Density and formation energy of crystals that contain germanium

The table below lists the density and formation energy of 12 crystals that contain germanium, all calculated with PET-OMat-S in UPET 0.3.1.

\begin{tabular}{lrr}
\hline
crystal & density (g/cm³) & formation energy (eV/atom) \\
\hline
SiGe (Pnnm) & 3.8 & 0.0248 \\
HfSi4Ge5 (Cm) & 4.6 & 0.1741 \\
HfSi2Ge3 (P3m1) & 5.2 & 0.2241 \\
Ge5Sn3 (P-43m) & 5.2 & 0.0414 \\
ZnGeN2 (Pna2\_1) & 5.9 & -0.2480 \\
InGeBiSe4 (I-4m2) & 6.3 & -0.2488 \\
MgCo6Si4Ge2 (P3m1) & 6.6 & -0.3718 \\
LiFe6Si2Ge2 (R3m) & 6.7 & -0.2346 \\
V2SiGe3 (Amm2) & 6.7 & -0.1533 \\
Ti2Ta2Si3Ge (Pm) & 8.1 & -0.3481 \\
Ti2TaCo3Ge3 (Amm2) & 8.9 & -0.5170 \\
W5Si9Ge (Fmm2) & 10.0 & -0.2797 \\
\hline
\end{tabular}

In general, the density falls as the formation energy rises, though not in every case. One departure concerns HfSi2Ge3 and SiGe. The formation energy is 0.2241 eV/atom for HfSi2Ge3 and 0.0248 eV/atom for SiGe, while the density is 5.2 g/cm³ and 3.8 g/cm³ respectively, so the density of HfSi2Ge3 is higher despite the higher formation energy. Of all entries, W5Si9Ge shows the highest density (10.0 g/cm³). At the other end stands SiGe, with 3.8 g/cm³.